Each row of the table is one of 10 films that contain hafnium. The columns give surface energy and mean nearest-neighbour distance, calculated with PBEsol and the program GPAW.

| crystal | crystal structure | film | surface energy (J/m²) | mean nearest-neighbour distance (Å) |
|---|---|---|---|---|
| HfTiO4(100) | Pmn2_1 | 5.8 Å | 0.421 | 1.8382 |
| MgHfTiO5(100) | C2/m | 10.0 Å | 1.429 | 1.9091 |
| HfTiSi2Ge2(100) | C2 | 4.4 Å | 1.538 | 2.5435 |
| HfO2(100) | Pca2_1 | 10.4 Å | 1.674 | 2.0071 |
| HfTi2Nb3C6(100) | C2/m | 19.9 Å | 1.822 | 2.1548 |
| Hf2TaC3(100) | C2/m | 13.6 Å | 1.861 | 2.2012 |
| HfTa2Ge6(001) | C222 | 13.7 Å | 2.154 | 2.6646 |
| HfNi2Si2(100) | I4/mmm | 3.7 Å | 2.301 | 2.3174 |
| HfPdSi(010) | Pnma | 7.7 Å | 2.541 | 2.5177 |
| HfSi(001) | Pnma | 5.2 Å | 2.554 | 2.5445 |

The mean nearest-neighbour distance and the surface energy go roughly hand in hand here. A larger mean nearest-neighbour distance generally comes with a higher surface energy. An example against the trend is HfTiSi2Ge2(100) compared with Hf2TaC3(100). With 2.5435 Å against 2.2012 Å, HfTiSi2Ge2(100) has the larger mean nearest-neighbour distance. Its surface energy, however, is lower: 1.538 J/m² against 1.861 J/m². Next, compare HfTa2Ge6(001) with HfPdSi(010). This comparison also goes against the tendency. The mean nearest-neighbour distance is 2.6646 Å for HfTa2Ge6(001) and 2.5177 Å for HfPdSi(010), so the mean nearest-neighbour distance of HfTa2Ge6(001) is larger. The surface energy is 2.154 J/m² for HfTa2Ge6(001) and 2.541 J/m² for HfPdSi(010). Thus the surface energy of HfTa2Ge6(001) is lower than that of HfPdSi(010). Two crystals can match in the mean nearest-neighbour distance and still differ in the surface energy. For HfTiSi2Ge2(100) and HfSi(001) the mean nearest-neighbour distances are 2.5435 Å and 2.5445 Å. The surface energies are 1.538 J/m² and 2.554 J/m². Consider only the 3 crystals that contain oxygen. Their mean surface energy comes to 1.175 J/m². The remaining crystals give a mean of 2.110 J/m². Of all the crystals, HfSi(001) has the highest surface energy, with 2.554 J/m². At the other end stands HfTiO4(100), with 0.421 J/m².